Table of maximum gap near the Fermi level and maximum atomic spin moment for point defects in crystals that contain nitrogen

The maximum gap near the Fermi level and maximum atomic spin moment in this table belong to 12 point defects in crystals that contain nitrogen and result from calculations with PBE in CP2K. The structures come from an earlier relaxation with r2SCAN, not with the method used here.

```
crystal    crystal structure                                      defect  max. gap near the Fermi level (eV)  max. spin moment of an atom (μB)
Si3N4                  I-43d                Si vacancy, cell of 27 atoms                                 3.1                             0.736
Si2N2O                Cmc2_1                  Sb-doped, cell of 30 atoms                                 2.2                             0.493
Si2GeN4                 Imma  Si vacancy (4-fold site), cell of 55 atoms                                 1.5                             0.710
YSc3Al2N6                 Cm                                     16.7% C                                 1.4                             0.686
ScAlGa4N6                 Cm                   C-doped, cell of 36 atoms                                 1.4                             0.700
GaN                 wurtzite                  Fe-doped, cell of 48 atoms                                 1.3                             3.975
Al2GaInN4              P-42m            N interstitial, cell of 65 atoms                                 1.0                             0.488
YSc4Al2N7                 Cm  Sc vacancy (site 4 of 4), cell of 41 atoms                                 0.9                             0.179
Zn6WTeN8                  Pm                                     6.25% C                                 0.9                             0.518
Y2ScInN4                  Cm                                      25% Ba                                 0.8                             0.401
Zr3Si3N8                  R3                  Ge-doped, cell of 28 atoms                                 0.6                             0.268
Sc2InN3                 C2/m                                     8.33% C                                 0.4                             0.442
```

You can see a tendency for the maximum atomic spin moment to be larger where the maximum gap near the Fermi level is larger. Sb-doped Si2N2O and Fe-doped GaN go against the tendency. The maximum gap near the Fermi level of Sb-doped Si2N2O is larger (2.2 eV, compared with 1.3 eV), and still its maximum atomic spin moment is smaller: 0.493 μB compared with 3.975 μB.

Another exception appears for the Sc vacancy in YSc4Al2N7 and Sc2InN3 with 8.33% C. The maximum gap near the Fermi level of the Sc vacancy in YSc4Al2N7 is larger than that of Sc2InN3 with 8.33% C, at 0.9 eV versus 0.4 eV, but the Sc vacancy in YSc4Al2N7 has a smaller maximum atomic spin moment: 0.179 μB compared with 0.442 μB. The maximum atomic spin moment is largest for Fe-doped GaN, at 3.975 μB, and smallest for the Sc vacancy in YSc4Al2N7, at 0.179 μB.